We computed mean nearest-neighbour distance and minimum direct gap with PBEsol+D3 in SIESTA for 7 crystals with the cubic perovskite structure that contain fluorine, and the table gives the results.

| crystal | mean nearest-neighbour distance (Å) | minimum direct gap (eV) |
|---|---|---|
| KMgF3 | 2.1572 | 7.5 |
| KCdF3 | 2.3668 | 4.7 |
| CsCdF3 | 2.4074 | 4.4 |
| RbCdF3 | 2.3812 | 4.6 |
| KPbF3 | 2.5625 | 2.8 |
| NaMgF3 | 2.1243 | 6.4 |
| KHgF3 | 2.4219 | 3.4 |

On the whole, a crystal with a larger minimum direct gap usually has a smaller mean nearest-neighbour distance. Look at KMgF3 and NaMgF3 to see that the rule is not strict: KMgF3 has a larger minimum direct gap (7.5 eV against 6.4 eV), but a larger mean nearest-neighbour distance (2.1572 Å against 2.1243 Å).

At one end of the mean nearest-neighbour distance range we find KPbF3 with 2.5625 Å, and at the other end NaMgF3 with 2.1243 Å. In the series KCdF3 2.3668 Å, RbCdF3 2.3812 Å, CsCdF3 2.4074 Å, only one element changes, moving down its group, and the mean nearest-neighbour distance rises at every step.